## Crystals of space group P4/nmm that contain arsenic: calculated lattice parameter a and density

Calculations with PBEsol in the unnamed plane-wave code provide the lattice parameter a and density of the 14 crystals of space group P4/nmm that contain arsenic compiled below.

```
crystal    a (Å)  density (g/cm³)
LaFeAsO   3.9664            7.115
Fe2As     3.5725            8.430
ThAsTe    4.2532            9.106
NaMgAs    4.3784            2.974
YInPt2As  4.5974           10.962
LiMgAs    3.9261            3.416
TaSiAs    3.4769            9.939
ThAsSe    4.0757            9.139
NaFeAs    3.8608            4.994
WSiAs     3.4532           10.450
YFeAsO    3.8461            6.579
LaMnAs    3.9966            7.472
CeCrAsS   4.1363            6.512
Lu2BiAs   4.8189            9.201
```

With 10.962 g/cm³, YInPt2As shows the highest density of the crystals listed, whereas NaMgAs shows the lowest density, 2.974 g/cm³. The density shows no systematic dependence on the lattice parameter a among these crystals. Although the lattice parameter a of LaFeAsO (3.9664 Å) is close to that of LiMgAs (3.9261 Å), the density is 7.115 g/cm³ for LaFeAsO and 3.416 g/cm³ for LiMgAs.